Summary of Fermi velocity and density of states near the Fermi level for crystals that contain ruthenium

The following table summarises Fermi velocity and density of states near the Fermi level for 8 crystals that contain ruthenium. The values were computed in GPAW at the PBEsol level.

```
crystal                mean Fermi velocity (×10⁵ m/s)  DOS within 0.2 eV of the Fermi level (states/eV per atom)
Fe2PdRu (P4/mmm)                                 2.02                                                       1.58
Co2CuRu (C2/m)                                   2.12                                                       1.47
V2FeRu (P4/mmm)                                  2.25                                                       1.24
ZrRuSb (half-Heusler)                            2.76                                                       1.37
AlAgRhRu (F-43m)                                 2.88                                                       1.17
HgRu2Si (P4/mmm)                                 3.14                                                       1.08
RuMo (WC type)                                   5.05                                                       0.90
LiRuPb2 (Heusler)                                5.06                                                       0.51
```

Values of the Fermi velocity range from 2.02 ×10⁵ m/s for Fe2PdRu to 5.06 ×10⁵ m/s for LiRuPb2. On the whole, the density of states near the Fermi level is lower where the Fermi velocity is higher, although the tendency is not strict. The tendency does not hold for ZrRuSb compared with V2FeRu. With Fermi velocity values of 2.76 ×10⁵ m/s and 2.25 ×10⁵ m/s, their densities of states near the Fermi level are 1.37 states/eV per atom and 1.24 states/eV per atom, so the density of states near the Fermi level of ZrRuSb is higher.